### Table of band gaps for crystals that contain bismuth

The band gaps listed here for 8 crystals that contain bismuth are calculated values (mTASK, VASP). Relaxation of the structures had been done earlier, with r2SCAN. The mean atomic mass follows directly from each formula and is not an output of the calculations.

```
crystal                band gap (eV)  mean atomic mass (u)
CaMg2BiN (P4/mmm)               0.87                    62
SrBi2O6 (P-31m)                 2.57                    67
SrBi2S6 (P-31m)                 0.71                    78
SrBi2Se6 (P-31m)                0.00                   109
Ga2BiSb (P-4m2)                 0.00                   118
Ga4Bi3Sb (P-43m)                0.00                   128
GaBi (zinc blende)              0.00                   139
HfRhBi (half-Heusler)           0.57                   163
```

In the series SrBi2O6 2.57 eV, SrBi2S6 0.71 eV, SrBi2Se6 0.00 eV, where one element moves down its group, the band gap falls at each step. On the whole, the mean atomic mass is lower for crystals whose band gap is larger. Not every pair fits. Although the band gap of HfRhBi is larger than that of SrBi2Se6 (0.57 eV, 0.00 eV), its mean atomic mass, 163 u, is higher than the 109 u of SrBi2Se6.